For 12 point defects in crystals that contain arsenic, the change in volume per atom and distance to the site's neighbours were calculated in VASP 6.6.1 at the PBE level and are listed in the table.

```
crystal,crystal structure,defect,change in volume (%),mean distance to neighbours (Å)
EuNi2As2,I4/mmm,25% Cu,1.68,2.4328
Ga3BiAs2,Cm,25% Ge,-0.16,2.4701
Al2Ga3As2P3,Cm,16.7% Hg,1.92,2.6114
GaInAsP,R3m,14.3% Cd,1.27,2.6277
TaNbAsP,Pc,25% Se,1.37,2.6510
NbAsP,C2/m,16.7% W,-1.08,2.6521
In2AsN,Pmn2_1,"25% S, +2.4% biaxial strain in the (001) plane",-0.24,2.6838
GaIn5As4P2,Pm,"Pb-doped, cell of 24 atoms",1.86,2.7596
In6AsP5,Cm,"Se-doped, cell of 24 atoms",2.62,2.7652
Ga3In4As6P,R3m,8.33% Pb,1.12,2.7681
Ga3SbAs2,P3m1,3.7% Pb,1.68,2.8089
Mg2CdAs2,P-4m2,8.33% Ag,-0.06,3.1155
```

At the two ends of the distance to the site's neighbours range are Mg2CdAs2 with 8.33% Ag, with 3.1155 Å, and EuNi2As2 with 25% Cu, with 2.4328 Å. The distance to the site's neighbours varies without a clear pattern when the crystals are ordered by change in volume per atom.